Crystals that contain palladium and their maximum atomic spin moment, Fermi velocity and mean nearest-neighbour distance

What we had here were 10 crystals that contain palladium, and for each of them we calculated the maximum atomic spin moment, Fermi velocity and mean nearest-neighbour distance with AM05, using VASP 6.6.1.

| crystal | structure | max. spin moment of an atom (μB) | mean Fermi velocity (×10⁵ m/s) | mean nearest-neighbour distance (Å) |
|---|---|---|---|---|
| MnPd | P4/mmm | 3.838 | 5.47 | 2.6658 |
| FePd | P4/mmm | 2.880 | 4.67 | 2.6416 |
| MnCoPd2 | Pmmm | 3.555 | 2.95 | 2.6309 |
| MnNiPdPt | Pmmm | 3.462 | 3.02 | 2.6302 |
| CoPd | P4/mmm | 1.869 | 3.20 | 2.6081 |
| CoPd | R-3m | 1.863 | 3.53 | 2.6029 |
| CoPd | WC type | 1.908 | 3.28 | 2.5901 |
| NiPd | WC type | 0.815 | 2.06 | 2.5870 |
| CoPd | CsCl type | 1.935 | 2.36 | 2.5517 |
| CoNi2Pd | F-43m | 1.942 | 2.02 | 2.4745 |

Looking down the Fermi velocity column, MnPd came out on top with 5.47 ×10⁵ m/s, while CoNi2Pd was at the other end with 2.02 ×10⁵ m/s. There was a rough trend: a larger mean nearest-neighbour distance tended to come with a higher Fermi velocity.

Take MnCoPd2 and CoPd (R-3m). MnCoPd2 had a larger mean nearest-neighbour distance (2.6309 Å vs. 2.6029 Å) but a lower Fermi velocity (2.95 ×10⁵ m/s vs. 3.53 ×10⁵ m/s), which went against the trend. Likewise, when we put MnNiPdPt next to CoPd (WC type), MnNiPdPt had the larger mean nearest-neighbour distance at 2.6302 Å compared with 2.5901 Å, but for Fermi velocity it was the other way round from what the trend suggested, with 3.02 ×10⁵ m/s for MnNiPdPt being lower than 3.28 ×10⁵ m/s for CoPd (WC type). Among the 3 crystals that contain nickel, the average Fermi velocity was 2.37 ×10⁵ m/s, against 3.64 ×10⁵ m/s among all the others.